Point defects in crystals that contain selenium: maximum atomic spin moment and maximum gap near the Fermi level

Calculations with PBE+D3(BJ) in CP2K 2026.2 gave the maximum atomic spin moment and maximum gap near the Fermi level of 8 point defects in crystals that contain selenium. The table shows the results. These calculations start from structures relaxed beforehand with PBEsol.

```
crystal     crystal structure                                                    defect  max. spin moment of an atom (μB)  max. gap near the Fermi level (eV)
GeAsSe                      –  As-on-Ge antisite (site 1 of 2), sheet, cell of 24 atoms                             0.196                                 1.1
Si4SeN4O                   Cm                 N vacancy (site 2 of 2), cell of 29 atoms                             0.379                                 0.9
CdSeO3                   Pnma                                                  12.5% Sb                             0.417                                 2.0
Zn2SeS                  P-4m2                        Zn-on-S antisite, cell of 32 atoms                             0.629                                 1.2
ZnSe2                    Pa-3                                Br-doped, cell of 24 atoms                             0.652                                 0.4
Na3SbSe4                I-43m                                 P-doped, cell of 32 atoms                             0.683                                 0.4
SrLi4Se2I2             P4/mmm                                Te-doped, cell of 36 atoms                             0.686                                 2.1
Al2Se3                     Cc                                As-doped, cell of 30 atoms                             0.805                                 0.9
```

There is no clear trend between the maximum atomic spin moment and the maximum gap near the Fermi level among these crystals.